We report here the lattice parameter a and band gap of 12 crystals of space group Pna2_1, as calculated at the PBE level in the unnamed code. The column for mean atomic mass requires no calculation, since it is fixed by the formula of each crystal.

| crystal | a (Å) | mean atomic mass (u) | band gap (eV) |
|---|---|---|---|
| LiInSe2 | 7.33 | 70 | 1.6 |
| MgGeSb2 | 7.72 | 85 | 0.2 |
| SiO2 | 5.13 | 20 | 5.6 |
| MgGeAs2 | 7.11 | 62 | 0.6 |
| MgGeP2 | 6.81 | 40 | 1.4 |
| ZnSiN2 | 5.28 | 30 | 3.2 |
| TiZnO3 | 5.35 | 32 | 2.8 |
| MgGeN2 | 5.55 | 31 | 2.6 |
| InCuO2 | 6.70 | 53 | 0.5 |
| LiInS2 | 6.99 | 46 | 2.2 |
| GaInN2 | 5.86 | 53 | 0.5 |
| SnSO | 5.90 | 56 | 0.5 |

Broadly speaking, the mean atomic mass follows the lattice parameter a: where one is larger, the other is usually higher. This tendency is not without exceptions. LiInS2 has a larger lattice parameter a than SnSO (6.99 Å against 5.90 Å), yet its mean atomic mass is lower (46 u against 56 u). The same holds for MgGeP2 relative to GaInN2. Although the lattice parameter a of MgGeP2 (6.81 Å) is larger than that of GaInN2 (5.86 Å), the mean atomic mass of MgGeP2 (40 u) is lower than that of GaInN2 (53 u). MgGeSb2 shows the largest lattice parameter a (7.72 Å) and SiO2 the smallest (5.13 Å). Of the crystals in the table, 3 contain nitrogen. Their mean lattice parameter a is 5.56 Å, whereas the remaining crystals average 6.56 Å.

It is well established that PBE tends to underestimate band gaps relative to measurement.